The table below lists the ionisation energy and minimum direct gap of 6 films that contain aluminium, all calculated with revPBE+D3(BJ) in SIESTA. The crystal structures used here had been relaxed beforehand with a different method, PBEsol.

| crystal | crystal structure | film | ionisation energy (eV) | minimum direct gap (eV) |
|---|---|---|---|---|
| LiAlO2(001) | P4_12_12 | 9.4 Å | 6.2 | 3.96 |
| AlB2N3(11-20) | P3m1 | 8.2 Å | 5.1 | 2.44 |
| Al3In2As2P3(11-20) | R3m | 8.1 Å | 5.3 | 1.63 |
| AlGaInN3(100) | P2_1 | 9.8 Å | 5.2 | 1.56 |
| AlGa2AsP2(010) | Cm | 3.9 Å | 5.4 | 2.12 |
| GaAlSb2(11-20) | R3m | 4.3 Å | 4.7 | 1.49 |

As a rule of thumb, the minimum direct gap follows the ionisation energy here. A crystal whose ionisation energy is higher mostly has a minimum direct gap that is larger. One exception is Al3In2As2P3(11-20). Its ionisation energy of 5.3 eV is higher than the 5.1 eV of AlB2N3(11-20), but its minimum direct gap, at 1.63 eV, is smaller than that of AlB2N3(11-20), at 2.44 eV. No crystal here exceeds LiAlO2(001) in ionisation energy, which reaches 6.2 eV, and none falls below GaAlSb2(11-20), at 4.7 eV. If we separate the 3 crystals that contain gallium from the rest, the mean ionisation energy comes to 5.1 eV for that group and 5.5 eV for the others.